# Table: band gap, surface energy and electron affinity for films with (0001) faces

For 9 films with (0001) faces we calculated the band gap, surface energy and electron affinity with PBE in Quantum ESPRESSO, and the results are in the table below.

\begin{tabular}{lrrrrr}
\hline
crystal & crystal structure & film & band gap (eV) & surface energy (J/m²) & electron affinity (eV) \\
\hline
InCu3O2(0001) & R-3m & 9.8 Å & 0.1 & 0.10 & 4.348 \\
LiTaO3(0001) & R-3 & 19.3 Å & 4.5 & 0.21 & 2.213 \\
SrCd2P2(0001) & P-3m1 & 7.3 Å & 0.7 & 0.42 & 3.505 \\
LuF3(0001) & P-3c1 & 3.4 Å & 5.9 & 0.43 & 2.636 \\
GeO2(0001) & P3\_121 & 9.6 Å & 3.5 & 0.48 & 4.777 \\
AlN(0001) & P6\_3/mmc & 14.6 Å & 3.2 & 0.76 & 2.012 \\
Y2O3(0001) & R-3c & 15.2 Å & 2.2 & 1.36 & 1.231 \\
Sc2O3(0001) & R-3c & 4.8 Å & 2.4 & 1.39 & 1.533 \\
SiO2(0001) & P3\_221 & 5.5 Å & 3.4 & 2.21 & 4.855 \\
\hline
\end{tabular}

In this table the surface energy and the electron affinity do not seem to be related in any clear way. The electron affinity ranges from 1.231 eV for Y2O3(0001) up to 4.855 eV for SiO2(0001).